## Table of gap between filled and empty levels, distance to the site's neighbours, substitution energy and change in volume per atom for nitrogen-doped crystals that contain oxygen

The table covers 18 nitrogen-doped crystals that contain oxygen. Their gap between filled and empty levels, distance to the site's neighbours, substitution energy and change in volume per atom were not measured but calculated, using r2SCAN as implemented in VASP.

| crystal | crystal structure | defect | gap between filled and empty levels (eV) | mean distance to neighbours (Å) | substitution energy (eV) | change in volume (%) |
|---|---|---|---|---|---|---|
| InCu7O4 | C2/m | N-doped, cell of 24 atoms | 0.000 | 1.819 | 2.8 | -1.881 |
| Al6O | R-3m | N-doped, cell of 28 atoms | 0.000 | 1.784 | 3.5 | 0.498 |
| MnO | R-3m | N-doped, cell of 28 atoms | 0.000 | 2.127 | 3.5 | -1.215 |
| Ca3PbO | Pm-3m | N-doped, cell of 35 atoms | 0.000 | 2.389 | 3.8 | 0.472 |
| GeO2 | Pbcn | N-doped, cell of 24 atoms | 2.236 | 1.919 | 4.2 | 0.920 |
| GeSn3O8 | Immm | N-doped, cell of 24 atoms | 1.643 | 2.070 | 4.4 | 0.926 |
| SiGeO4 | Cmmm | N-doped, cell of 24 atoms | 1.551 | 1.861 | 4.4 | 0.998 |
| Sr2PdO3 | Immm | N-doped, cell of 30 atoms | 0.410 | 1.945 | 4.5 | 0.585 |
| ZnCdO2 | P3m1 | N-doped, cell of 32 atoms | 0.000 | 1.985 | 4.7 | -0.088 |
| Al2SiO5 | Pnma | N-doped, cell of 32 atoms | 2.128 | 1.708 | 5.2 | 1.085 |
| SiO2 | I-42d | N-doped, cell of 24 atoms | 1.735 | 1.702 | 5.3 | 1.117 |
| NaLaZr2O6 | Imm2 | N-doped, cell of 30 atoms | 1.400 | 2.156 | 5.4 | 0.759 |
| Mg5ZnO6 | C2/m | N-doped, cell of 24 atoms | 0.000 | 2.117 | 5.5 | 0.766 |
| Al2O3 | R-3 | N-doped, cell of 40 atoms | 2.023 | 1.976 | 5.6 | 0.676 |
| SrCaO2 | R-3m | N-doped, cell of 28 atoms | 1.107 | 2.546 | 5.6 | 0.898 |
| MgZnO2 | Pm | N-doped, cell of 32 atoms | 1.158 | 2.027 | 5.6 | 0.656 |
| HfO2 | P4_2/nmc | N-doped, cell of 24 atoms | 0.979 | 2.076 | 5.7 | 0.827 |
| YClO | P4/nmm | N-doped, cell of 24 atoms | 1.121 | 2.292 | 5.9 | 0.759 |

The change in volume per atom was about the same for N-doped Mg5ZnO6 (0.766 %) and N-doped YClO (0.759 %), while the gap between filled and empty levels was not: 0.000 eV for N-doped Mg5ZnO6, 1.121 eV for N-doped YClO. Where the change in volume per atom was larger, the gap between filled and empty levels was mostly larger too. Not every pair followed it. N-doped SrCaO2 had a larger change in volume per atom than N-doped Al2O3 (0.898 % against 0.676 %), but a gap between filled and empty levels of 1.107 eV, which was smaller than the 2.023 eV of N-doped Al2O3. N-doped Mg5ZnO6 compared with N-doped MgZnO2 is an exception too. Although the change in volume per atom of N-doped Mg5ZnO6 is larger (0.766 % against 0.656 %), its gap between filled and empty levels is smaller: 0.000 eV against 1.158 eV. Of the crystals in the table, 3 contain germanium. Their mean gap between filled and empty levels was 1.810 eV, against 0.804 eV for the others.